## Table of Fermi velocity, net spin moment per atom and density of states near the Fermi level for crystals that contain manganese

We calculated the Fermi velocity, net spin moment per atom and density of states near the Fermi level of 8 crystals that contain manganese with SCAN. The calculations were run in VASP. The results are in the table. The structures used here come from an earlier relaxation with PBEsol.

| crystal | structure | mean Fermi velocity (×10⁵ m/s) | net moment per atom (μB) | DOS within 0.2 eV of the Fermi level (states/eV per atom) |
|---|---|---|---|---|
| MnTe | rock salt | 7.053 | 2.36 | 0.4 |
| MnFe2Co | Cmmm | 4.246 | 1.85 | 0.6 |
| Mn2NCl | P-4m2 | 2.267 | 1.58 | 0.7 |
| MnCoAgGe | F-43m | 5.384 | 1.46 | 0.4 |
| MnCoS | half-Heusler | 2.593 | 1.33 | 0.6 |
| MnCo2Si | Heusler | 5.698 | 1.25 | 0.3 |
| MnNi2Si | Heusler | 5.163 | 1.05 | 0.5 |
| MnRu2Si | Heusler | 3.366 | 0.76 | 0.5 |

The largest net spin moment per atom belongs to MnTe, with 2.36 μB. The smallest net spin moment per atom belongs to MnRu2Si, with 0.76 μB. The net spin moment per atom does not tell us much about the Fermi velocity in this table. There is no clear pattern. 3 crystals in the table contain silicon. Their mean net spin moment per atom is 1.02 μB. The other crystals have a mean net spin moment per atom of 1.72 μB.